Crystals that contain tin: transverse speed of sound, formation energy and longitudinal speed of sound

The table lists 12 crystals that contain tin with their transverse speed of sound, formation energy and longitudinal speed of sound. All values were calculated with SevenNet-l3i5+D3(BJ) in SevenNet 0.13.0. These results say nothing about whether each crystal can actually be made. Some of them exist only on paper.

```
crystal              transverse speed of sound (km/s)  formation energy (eV/atom)  longitudinal speed of sound (km/s)
Cs2SnI4Br2 (I4/mmm)                              1.00                     -1.3235                                 2.0
ZnSn2O3 (Cmm2)                                   1.60                     -1.2331                                 3.0
CeCuSnH (P-3m1)                                  2.03                     -0.4788                                 4.1
ZrSi3Sn2O12 (P1)                                 2.54                     -2.3616                                 4.1
Si2SnO6 (C2)                                     2.53                     -2.3261                                 4.3
ZnCu2SnSeS3 (C2)                                 2.04                     -0.4819                                 4.5
Zn4SiSnO8 (I-4)                                  2.45                     -1.7200                                 5.4
Cd4SiSnO8 (P2/m)                                 2.61                     -1.5368                                 5.6
ZrHfTiSnO8 (P2)                                  2.66                     -2.8864                                 6.3
Ca2HfSnO6 (P2_1/c)                               3.69                     -2.9461                                 6.6
Ge3Sn3N8 (Imm2)                                  3.69                     -0.0029                                 6.8
Si3Sn3N8 (Imm2)                                  4.07                     -0.3727                                 7.8
```

The longitudinal speed of sound ranges from 2.0 km/s for Cs2SnI4Br2 to 7.8 km/s for Si3Sn3N8. Compare the transverse speed of sound with the longitudinal speed of sound. In most cases the crystal whose transverse speed of sound is higher also has the higher longitudinal speed of sound. Compare ZrSi3Sn2O12 and ZnCu2SnSeS3. ZrSi3Sn2O12 has the higher transverse speed of sound, 2.54 km/s against 2.04 km/s. But its longitudinal speed of sound, 4.1 km/s, is lower than the 4.5 km/s of ZnCu2SnSeS3.